The table below lists the volume per atom, formation energy and band gap of 11 crystals that contain fluorine, all calculated with PBEsol in the unnamed plane-wave code.

<table>
<tr><th>crystal</th><th>volume per atom (Å³)</th><th>formation energy (eV/atom)</th><th>band gap (eV)</th></tr>
<tr><td>LuYO2F2 (R3m)</td><td>12.582</td><td>-3.89</td><td>5.1</td></tr>
<tr><td>SrMnF6 (Fm-3m)</td><td>18.449</td><td>-2.99</td><td>2.5</td></tr>
<tr><td>BaMnF6 (Fm-3m)</td><td>20.715</td><td>-2.99</td><td>2.5</td></tr>
<tr><td>SrReF6 (R-3m)</td><td>13.469</td><td>-2.73</td><td>1.6</td></tr>
<tr><td>Na2GaNiF7 (Imma)</td><td>12.274</td><td>-2.45</td><td>1.3</td></tr>
<tr><td>CdF2 (fluorite)</td><td>13.005</td><td>-2.17</td><td>2.9</td></tr>
<tr><td>LiNbF3 (P6_3/mmc)</td><td>17.377</td><td>-2.01</td><td>0.0</td></tr>
<tr><td>Li3Au2F5 (Immm)</td><td>10.308</td><td>-1.91</td><td>0.0</td></tr>
<tr><td>Mo2F5 (C2/c)</td><td>15.569</td><td>-1.74</td><td>0.4</td></tr>
<tr><td>CaZnBiF (P4/nmm)</td><td>20.381</td><td>-1.61</td><td>0.2</td></tr>
<tr><td>Ti3C2F (P-4m2)</td><td>11.235</td><td>-0.90</td><td>0.0</td></tr>
</table>

For this set of crystals there is no obvious connection between the volume per atom and the band gap. BaMnF6 has the largest volume per atom in the table, at 20.715 Å³, and Li3Au2F5 has the smallest volume per atom, at 10.308 Å³.